## Computed formation energy and lattice parameter a for crystals of space group P4_2/mnm that contain oxygen

The table below lists the formation energy and lattice parameter a of 8 crystals of space group P4_2/mnm that contain oxygen. All values were calculated with PBEsol in Quantum ESPRESSO.

\begin{tabular}{lrr}
\hline
crystal & formation energy (eV/atom) & a (Å) \\
\hline
ZnO & -1.4408 & 5.513 \\
MgBi2O6 & -1.2684 & 4.859 \\
Nb2MnO6 & -2.4658 & 4.736 \\
SiO2 & -2.8051 & 4.195 \\
Ta2PdO6 & -2.2237 & 4.819 \\
BeO & -2.8157 & 4.611 \\
VO2 & -2.4565 & 4.538 \\
V2MoO6 & -2.2984 & 4.663 \\
\hline
\end{tabular}

The formation energy and the lattice parameter a tended to rise together: where the formation energy was higher, the lattice parameter a was usually larger as well. An exception to this tendency was MgBi2O6: its formation energy was higher than that of ZnO (-1.2684 eV/atom against -1.4408 eV/atom), yet its lattice parameter a was smaller (4.859 Å against 5.513 Å). Among these crystals, SiO2 had the smallest lattice parameter a (4.195 Å) and ZnO the largest (5.513 Å).